Below we give the volume per atom and formation energy for 13 crystals of space group I4/mmm that contain oxygen, as calculated with LDA in Quantum ESPRESSO 7.5.

| crystal | volume per atom (Å³) | formation energy (eV/atom) |
|---|---|---|
| Ba2SrCaTi4O12 | 11.7 | -3.527 |
| Ba2ScGaO4F2 | 13.1 | -3.327 |
| Ba4Hf2TiPbO12 | 13.7 | -3.278 |
| Sc2SeO2 | 13.9 | -3.194 |
| La2Zr3Ag2O10 | 13.7 | -3.013 |
| Nb2O5 | 18.5 | -2.816 |
| Ba2GaInO4F2 | 13.4 | -2.769 |
| Ba2GaFeO4F2 | 12.5 | -2.677 |
| Ca2CuCl2O2 | 14.8 | -2.379 |
| Sr2CuO4 | 12.3 | -2.186 |
| Al2SeO2 | 11.9 | -2.136 |
| Bi2SeO2 | 17.8 | -1.163 |
| Ga2SeO2 | 12.8 | -1.160 |

With 18.5 Å³, Nb2O5 reaches the largest volume per atom of the set. Ba2SrCaTi4O12 marks the other end with 11.7 Å³. We find no clear trend linking the volume per atom to the formation energy across these crystals. Ba2SrCaTi4O12 and Al2SeO2 show that a similar volume per atom (11.7 Å³, 11.9 Å³) does not imply a similar formation energy (-3.527 eV/atom, -2.136 eV/atom). LDA usually gives volumes slightly smaller than measured, and so densities slightly too high.